This entry collects band gaps of 10 crystals that contain sodium. We calculated everything with r2SCAN, using GPAW. The crystal structures were relaxed beforehand with PBE. The mean atomic mass is not a calculated result. It follows directly from the formula.

```
crystal     structure  mean atomic mass (u)  band gap (eV)
NaIn2          P6/mmm                  84.2           0.00
NaLiTi4O6       P-3m1                  26.4           0.00
NaS          P6_3/mmc                  27.5           1.59
Na4Hg2SbAs       Amm2                  86.2           0.00
Ba2NaLiSb2      P-62m                  91.4           1.08
Cs2NaLuCl6      Fm-3m                  67.6           6.02
Na2PbPN        P4/mmm                  59.6           0.00
Na3VP2Cl2        Fmm2                  31.6           0.83
K2NaAlAsP        Ima2                  39.0           1.73
NaLi2Si        I4/mmm                  16.2           0.00
```

Knowing the band gap here doesn't tell you much about the mean atomic mass.